### Formation energy and volume per atom in a set of crystals of space group P6_3/mmc

The table below lists the formation energy and volume per atom of 11 crystals of space group P6_3/mmc, calculated with PET-OMAD-S in UPET. The mean atomic mass in the table is not a calculated result but follows directly from the chemical formula.

```
crystal,mean atomic mass (u),formation energy (eV/atom),volume per atom (Å³)
Hf3B2,111,-0.2994,16.62
ZrTi2C,50,-0.5130,15.22
Hf3Ge2,136,-0.1641,21.64
BaGe3,89,-0.4142,24.60
RbAuTe,137,-0.6056,33.03
RuB2,41,-0.3028,8.77
Ba3AgN,107,-0.3036,33.72
Zr2AlC,55,-0.7166,16.90
Li3Ag,32,-0.1179,16.52
Al3In,49,0.1471,18.71
Ti3In,65,-0.1736,17.46
```

The volume per atom ranges from 8.77 Å³ for RuB2 to 33.72 Å³ for Ba3AgN. As a rule, though not without exceptions, a higher mean atomic mass is accompanied by a larger volume per atom. A counterexample is provided by Hf3B2 and Al3In. The former has the higher mean atomic mass, 111 u as opposed to 49 u, but the smaller volume per atom, 16.62 Å³ as opposed to 18.71 Å³. Although the mean atomic mass of Hf3Ge2 (136 u) is close to that of RbAuTe (137 u), the two differ clearly in volume per atom, with 21.64 Å³ against 33.03 Å³.